Calculations with r2SCAN+rVV10 in VASP 6.6.1 gave the effective electron mass and minimum direct gap shown here. The set covers 7 crystals of space group Cm that contain nitrogen. Relaxation of the structures preceded these runs and used PBEsol. Mean atomic mass is a property of the formula, not an output of the calculations.

\begin{tabular}{lrrr}
\hline
crystal & mean atomic mass (u) & electron mass (mₑ) & minimum direct gap (eV) \\
\hline
Al4GaInN6 & 31 & 0.270 & 2.930 \\
ScAlInN3 & 38 & 0.511 & 2.224 \\
YAl2GaN4 & 34 & 0.256 & 3.169 \\
YSc3B2N6 & 27 & 1.286 & 2.608 \\
AlGaInN3 & 42 & 0.183 & 1.728 \\
ScAl2GaN4 & 28 & 0.296 & 3.779 \\
YSc2In2N5 & 48 & 0.475 & 1.772 \\
\hline
\end{tabular}

Of all entries, ScAl2GaN4 shows the largest minimum direct gap, 3.779 eV. At the other end is AlGaInN3, with 1.728 eV. A higher mean atomic mass usually goes with a smaller minimum direct gap in this table. The trend fails for YAl2GaN4 against YSc3B2N6. Mean atomic mass: 34 u and 27 u. Minimum direct gap: 3.169 eV and 2.608 eV. The minimum direct gap of YAl2GaN4 is larger despite the higher mean atomic mass. Group 1: the 4 crystals that contain indium, mean minimum direct gap 2.163 eV. Group 2: all others, mean minimum direct gap 3.185 eV. Some of these crystals exist only on paper. Whether all of them can be made is not shown by calculations like these.